**Results for indium-doped crystals that contain tin: substitution energy, distance to the site's neighbours and density of states near the Fermi level**

For 6 indium-doped crystals that contain tin, the table gives the substitution energy, distance to the site's neighbours and density of states near the Fermi level. The values come from calculations with HSE06, carried out in the unnamed plane-wave code.

```
crystal  crystal structure                      defect  substitution energy (eV)  mean distance to neighbours (Å)  DOS within 0.4 eV of the Fermi level (states/eV per atom)
Mo3Sn                Pm-3n  In-doped, cell of 32 atoms                       0.4                           2.8318                                                      0.454
Ir5Sn7                I4mm  In-doped, cell of 36 atoms                       0.4                           2.7775                                                      0.301
IrSn2             fluorite  In-doped, cell of 24 atoms                       0.1                           2.7871                                                      0.356
RhSn2               I4/mcm  In-doped, cell of 24 atoms                      -0.1                           3.2148                                                      0.289
Ag4SnBi              F-43m  In-doped, cell of 24 atoms                      -0.1                           3.3288                                                      0.290
Pd5SnP              P4/mmm  In-doped, cell of 28 atoms                      -0.3                           2.8530                                                      0.280
```

The density of states near the Fermi level and the substitution energy mostly rise together in this table. One exception is In-doped IrSn2. Its density of states near the Fermi level of 0.356 states/eV per atom exceeds the 0.301 states/eV per atom of In-doped Ir5Sn7, but its substitution energy (0.1 eV) is lower than that of In-doped Ir5Sn7 (0.4 eV). The density of states near the Fermi level is highest for In-doped Mo3Sn (0.454 states/eV per atom). It is lowest for In-doped Pd5SnP (0.280 states/eV per atom). All defects considered here carry no charge. Their energies are given for exchange of atoms with the pure elements.